# Data set: change in volume per atom and distance to the site's neighbours of bismuth-doped crystals

Each row of the table corresponds to one of 14 bismuth-doped crystals and gives its change in volume per atom and distance to the site's neighbours. The values were calculated with GFN1-xTB using tblite.

\begin{tabular}{lrrrr}
\hline
crystal & crystal structure & defect & change in volume (\%) & mean distance to neighbours (Å) \\
\hline
Be4Te3Se & P-43m & Bi-doped, cell of 32 atoms & 0.7 & 2.468 \\
Al2AsP & R3m & Bi-doped, cell of 52 atoms & 2.3 & 2.600 \\
Al2Ga4SbAs5 & Pm & Bi-doped, cell of 48 atoms & 1.5 & 2.616 \\
Al2Ga3As5 & R3m & Bi-doped, cell of 30 atoms & 4.2 & 2.640 \\
Al3Ga4As7 & R3m & Bi-doped, cell of 42 atoms & 3.2 & 2.654 \\
Si3Ge3Sn2 & P3m1 & Bi-doped, cell of 32 atoms & 0.9 & 2.657 \\
SiGe & Imm2 & Bi-doped, −1.2\% biaxial strain in the (110) plane, cell of 32 atoms & 1.7 & 2.662 \\
Si & R-3m & Bi-doped, +1\% biaxial strain in the (111) plane, cell of 32 atoms & 1.2 & 2.667 \\
Si5Ge3 & Pmm2 & Bi-doped, +1.5\% biaxial strain in the (001) plane, cell of 32 atoms & 1.1 & 2.673 \\
Si3Ge2Sn & P3m1 & Bi-doped, +1\% biaxial strain in the (0001) plane, cell of 24 atoms & 1.8 & 2.676 \\
Si2Ge3Sn & C222 & Bi-doped, cell of 24 atoms & 2.7 & 2.682 \\
SiGe2Sn & Pm & Bi-doped, cell of 24 atoms & 3.1 & 2.686 \\
SiSn & R3m & Bi-doped, cell of 30 atoms & 0.9 & 2.752 \\
Ge3Sn & R3m & Bi-doped, cell of 28 atoms & 2.2 & 2.783 \\
\hline
\end{tabular}

The distance to the site's neighbours is largest for Bi-doped Ge3Sn, with 2.783 Å, and smallest for Bi-doped Be4Te3Se, with 2.468 Å. The changes in volume per atom do not follow the distances to the site's neighbours in any clear way across this set. The 6 crystals that contain tin have a mean distance to the site's neighbours of 2.706 Å, compared with 2.623 Å for the rest.